# Point defects in crystals that contain zinc: calculated distance to the site's neighbours and change in volume per atom

The following table reports calculated values of the distance to the site's neighbours and change in volume per atom for 16 point defects in crystals that contain zinc, obtained at the PET-OMat-S level in UPET 0.3.1.

```
crystal,crystal structure,defect,mean distance to neighbours (Å),change in volume (%)
ZnAl,R-3m,"In-doped, cell of 32 atoms",2.9240,2.3
Zn2Sn2Sb3As,C2,"Pb-doped, cell of 32 atoms",2.9007,0.5
ScZn3,P6_3/mmc,16.7% Hf,2.8801,-0.5
Zn5HgSe6,Pm,8.33% Cl,2.8212,2.5
Ba2ZnTeO6,Fm-3m,"Y-doped, cell of 30 atoms",2.7932,-0.9
NaZnH3,cubic perovskite,"Cd-doped, cell of 40 atoms",2.7083,1.4
Mg2Zn2Te3Se,Pm,"Sb-doped, +2% biaxial strain in the (001) plane, cell of 32 atoms",2.6989,0.3
ZnCd2Te2Se,P3m1,"As-doped, cell of 24 atoms",2.6075,-0.1
MgZn7Se2S6,P3m1,5.56% Sb,2.5629,1.9
ZnCd2SeS2,P3m1,"Ga-doped, cell of 24 atoms",2.5142,1.3
Zn3SeS2,P3m1,"As-doped, cell of 24 atoms",2.3988,0.1
Zn5Cd3S8,P3m1,"Al-doped, cell of 48 atoms",2.3169,0.3
Mg3Zn5O8,Pm,"La-doped, cell of 32 atoms",2.2810,4.5
Zn3Si2GeN6,P31m,"Ga-doped, cell of 36 atoms",1.9989,0.9
ZnGeN2,P3m1,25% Al,1.9191,0.3
Zn3In2O6,R3m,11.1% Al,1.8097,-1.0
```

The largest change in volume per atom in the set belongs to La-doped Mg3Zn5O8 (4.5 %), and the smallest to Zn3In2O6 with 11.1% Al (-1.0 %). No consistent connection between the distance to the site's neighbours and the change in volume per atom emerges from these data. A similar distance to the site's neighbours does not guarantee a similar change in volume per atom: Zn5HgSe6 with 8.33% Cl and Y-doped Ba2ZnTeO6, with 2.8212 Å and 2.7932 Å, have changes in volume per atom of 2.5 % and -0.9 %.